### Crystals of space group C2/m and their calculated transverse speed of sound, effective hole mass and effective electron mass

The following table covers 11 crystals of space group C2/m. Their transverse speed of sound, effective hole mass and effective electron mass are not measured values but results of r2SCAN calculations that I carried out with VASP. The column of mean atomic masses is derived from the formulas alone.

```json
[
  {"crystal": "Ca6Si2SO", "transverse speed of sound (km/s)": 3.25, "mean atomic mass (u)": 34.5, "hole mass (mₑ)": 0.3, "electron mass (mₑ)": 0.265},
  {"crystal": "Sr6Si2SO", "transverse speed of sound (km/s)": 2.34, "mean atomic mass (u)": 63.0, "hole mass (mₑ)": 0.3, "electron mass (mₑ)": 0.294},
  {"crystal": "Sc3AlN4", "transverse speed of sound (km/s)": 6.14, "mean atomic mass (u)": 27.2, "hole mass (mₑ)": 0.4, "electron mass (mₑ)": 0.327},
  {"crystal": "Sc3GaN4", "transverse speed of sound (km/s)": 5.26, "mean atomic mass (u)": 32.6, "hole mass (mₑ)": 0.5, "electron mass (mₑ)": 0.360},
  {"crystal": "Sc4AlInN6", "transverse speed of sound (km/s)": 5.43, "mean atomic mass (u)": 33.8, "hole mass (mₑ)": 0.5, "electron mass (mₑ)": 0.435},
  {"crystal": "Sc2C3N6", "transverse speed of sound (km/s)": 4.49, "mean atomic mass (u)": 19.1, "hole mass (mₑ)": 1.2, "electron mass (mₑ)": 0.854},
  {"crystal": "MgVSe2", "transverse speed of sound (km/s)": 3.10, "mean atomic mass (u)": 58.3, "hole mass (mₑ)": 1.3, "electron mass (mₑ)": 0.986},
  {"crystal": "MgVS2", "transverse speed of sound (km/s)": 4.12, "mean atomic mass (u)": 34.8, "hole mass (mₑ)": 1.4, "electron mass (mₑ)": 1.043},
  {"crystal": "Nb2O5", "transverse speed of sound (km/s)": 2.60, "mean atomic mass (u)": 38.0, "hole mass (mₑ)": 1.9, "electron mass (mₑ)": 0.654},
  {"crystal": "V2Cd2O7", "transverse speed of sound (km/s)": 2.55, "mean atomic mass (u)": 39.9, "hole mass (mₑ)": 2.1, "electron mass (mₑ)": 1.530},
  {"crystal": "TiO2", "transverse speed of sound (km/s)": 4.29, "mean atomic mass (u)": 26.6, "hole mass (mₑ)": 3.8, "electron mass (mₑ)": 2.115}
]
```

As a tendency, the transverse speed of sound and the mean atomic mass run in opposite directions: the crystals whose transverse speed of sound is higher mostly have a mean atomic mass that is lower. The tendency does not hold for Sc4AlInN6 and TiO2. The transverse speed of sound is 5.43 km/s for Sc4AlInN6 and 4.29 km/s for TiO2, so it is higher for Sc4AlInN6, whereas the mean atomic mass of Sc4AlInN6 (33.8 u) is higher than that of TiO2 (26.6 u).

Another case I found runs against the trend as well. For Sc3AlN4 the transverse speed of sound is 6.14 km/s and for Sc2C3N6 it is 4.49 km/s, so Sc3AlN4 has the higher transverse speed of sound. Even so, the mean atomic mass of Sc3AlN4, 27.2 u, is higher than that of Sc2C3N6, 19.1 u. Among these crystals, the transverse speed of sound reaches its maximum of 6.14 km/s for Sc3AlN4 and its minimum of 2.34 km/s for Sr6Si2SO. Averaged over the 4 crystals that contain scandium, the transverse speed of sound is 5.33 km/s. For the rest of the table, the mean is 3.18 km/s.